Crystals that contain niobium and their calculated band gaps

For 11 crystals that contain niobium, the table gives the band gaps as obtained from HSE06@PBE calculations carried out with GPAW 26.7.0. Before these calculations, the structures were relaxed with a different method, PBE. No calculation enters the mean atomic mass. It follows from the formula of each crystal.

| crystal | structure | mean atomic mass (u) | band gap (eV) |
|---|---|---|---|
| NbPb2BiO6 | Amm2 | 81.2 | 2.81 |
| KNbSe2 | P6_3/mmc | 72.5 | 1.02 |
| Ba2LaNbO6 | C2/m | 60.2 | 4.98 |
| Ba2NbInO6 | Amm2 | 57.8 | 3.48 |
| TaNbO5 | I4mm | 50.6 | 3.15 |
| RbNbO3 | P4mm | 45.3 | 3.56 |
| TaNb3O10 | Pm | 44.3 | 4.47 |
| K3NaTa2Nb2O12 | P-4m2 | 44.0 | 3.65 |
| KNa3Ta2Nb2O12 | P-4m2 | 42.4 | 3.72 |
| YNbO4 | C2/c | 41.0 | 5.64 |
| Na2NbSbO6 | R-3 | 35.7 | 4.54 |

The band gap ranges from 1.02 eV for KNbSe2 to 5.64 eV for YNbO4. There is a general tendency in the table for the band gap to be smaller when the mean atomic mass is higher. An exception is found in Ba2LaNbO6 and K3NaTa2Nb2O12, where the crystal with the higher mean atomic mass, Ba2LaNbO6 (60.2 u against 44.0 u), has the larger band gap, 4.98 eV against 3.65 eV. Taking the 3 crystals that contain potassium as one group and the rest as another, the mean band gap comes to 2.80 eV and 4.08 eV.